## Effective electron mass, band gap and minimum optical phonon frequency for crystals that contain nitrogen

Unnamed-code calculations with HISS gave the effective electron mass, band gap and minimum optical phonon frequency of the 6 crystals that contain nitrogen tabulated below. The mean atomic mass is taken from the formula, not from any calculation.

```json
[
  {"crystal": "Sc2TaN3O", "structure": "Immm", "electron mass (mₑ)": 0.271, "band gap (eV)": 1.52, "mean atomic mass (u)": 47.0, "min. optical phonon at Γ (cm⁻¹)": -276},
  {"crystal": "Lu2TaN3O", "structure": "Immm", "electron mass (mₑ)": 0.268, "band gap (eV)": 1.77, "mean atomic mass (u)": 84.1, "min. optical phonon at Γ (cm⁻¹)": -243},
  {"crystal": "Au3N", "structure": "ReO3 type", "electron mass (mₑ)": 0.189, "band gap (eV)": 1.53, "mean atomic mass (u)": 151.2, "min. optical phonon at Γ (cm⁻¹)": 41},
  {"crystal": "Y2TaN3O", "structure": "Immm", "electron mass (mₑ)": 0.275, "band gap (eV)": 1.78, "mean atomic mass (u)": 59.5, "min. optical phonon at Γ (cm⁻¹)": -205},
  {"crystal": "HfCdN2", "structure": "P3m1", "electron mass (mₑ)": 0.293, "band gap (eV)": 2.95, "mean atomic mass (u)": 79.7, "min. optical phonon at Γ (cm⁻¹)": 71},
  {"crystal": "Y2C3N6", "structure": "C2/m", "electron mass (mₑ)": 0.788, "band gap (eV)": 4.15, "mean atomic mass (u)": 27.1, "min. optical phonon at Γ (cm⁻¹)": 113}
]
```

A larger band gap tends to go with a higher minimum optical phonon frequency. Lu2TaN3O is an exception: its band gap is larger than that of Au3N (1.77 eV against 1.53 eV), yet its minimum optical phonon frequency is lower (−243 cm⁻¹ against 41 cm⁻¹).

Averaged over the 3 crystals that contain oxygen, the minimum optical phonon frequency is −241 cm⁻¹. Over the others it is 75 cm⁻¹. For Sc2TaN3O the band gap is 1.52 eV and the minimum optical phonon frequency is −276 cm⁻¹. For Au3N they are 1.53 eV and 41 cm⁻¹, so only the minimum optical phonon frequency differs clearly.

Where a frequency in the table is negative, the mode is imaginary and the structure as given is not stable.